Below are 18 crystals that contain oxygen. Their density and band gap come from r2SCAN+rVV10 calculations run in the unnamed code.

| crystal | structure | density (g/cm³) | band gap (eV) |
|---|---|---|---|
| Ti2VWO8 | Cmmm | 5.994 | 0.00 |
| NbO | Pm-3m | 7.276 | 0.00 |
| Ge2CO6 | C222 | 3.623 | 4.26 |
| SrEu3O4 | Pm-3m | 7.823 | 0.00 |
| SrSb2O6 | P-31m | 5.492 | 3.73 |
| YCuO2 | P6_3/mmc | 5.047 | 2.93 |
| NiH2O2 | C2/m | 4.103 | 2.51 |
| Sr3Fe2CoO6 | P4/mmm | 5.511 | 0.00 |
| PdRhO2 | R-3m | 8.418 | 0.00 |
| HfSiO4 | P6_3mc | 3.273 | 5.19 |
| Al2O3 | R3m | 3.763 | 5.06 |
| YBi3Se2O4 | Amm2 | 8.628 | 1.87 |
| ReMoO6 | P42_12 | 6.012 | 0.00 |
| SrLuFe2O5 | P4/mmm | 7.063 | 0.00 |
| MgZn4O5 | I-4m2 | 5.193 | 1.52 |
| Li4GeCO6 | C2 | 3.006 | 5.01 |
| ScZn2Al2InO8 | C2/m | 5.205 | 3.38 |
| Mg2CdHg3O6 | R3 | 7.939 | 0.00 |

- The highest density in the set belongs to YBi3Se2O4 at 8.628 g/cm³, the lowest to Li4GeCO6 at 3.006 g/cm³.
- Sorting by density roughly sorts by band gap as well, but in the opposite direction.
- One case against the tendency: YBi3Se2O4 has a density of 8.628 g/cm³ and Ti2VWO8 one of 5.994 g/cm³, but the band gap of YBi3Se2O4 (1.87 eV) is larger than that of Ti2VWO8 (0.00 eV).